# Crystals of space group F-43m: net spin moment per atom and formation energy

Listed are 11 crystals of space group F-43m with their net spin moment per atom and formation energy, as calculated with PBEsol in VASP. Unlike the other quantities, the mean atomic mass is taken from the formula rather than calculated.

\begin{tabular}{lrrr}
\hline
crystal & mean atomic mass (u) & net moment per atom (μB) & formation energy (eV/atom) \\
\hline
SrLiTiH6 & 16.50 & 0.1 & -0.205 \\
Co5C8 & 30.06 & 0.1 & 1.165 \\
TiNi4SiO8 & 31.34 & 0.6 & -1.647 \\
TiNi4GeO8 & 34.52 & 0.6 & -1.444 \\
TiNi4SnO8 & 37.81 & 0.6 & -1.392 \\
RbKRhF6 & 37.94 & 0.1 & -2.227 \\
Cr4InAuS8 & 55.45 & 0.9 & -0.631 \\
Sc4MnZnSe8 & 66.57 & 0.4 & -1.349 \\
LaTbFe4 & 86.87 & 2.1 & 0.004 \\
ErYZnCd & 108.49 & 0.6 & -0.374 \\
SmScIr4 & 160.70 & 0.9 & -0.638 \\
\hline
\end{tabular}

RbKRhF6 has the lowest formation energy (-2.227 eV/atom), and Co5C8 the highest (1.165 eV/atom). Across the table, formation energy does not follow net spin moment per atom in any evident way. Along TiNi4SiO8 -1.647 eV/atom, TiNi4GeO8 -1.444 eV/atom, TiNi4SnO8 -1.392 eV/atom, with one element descending its group, the formation energy grows at every step. Averaged over the 3 crystals that contain oxygen, the formation energy is -1.494 eV/atom, compared with -0.532 eV/atom for the rest.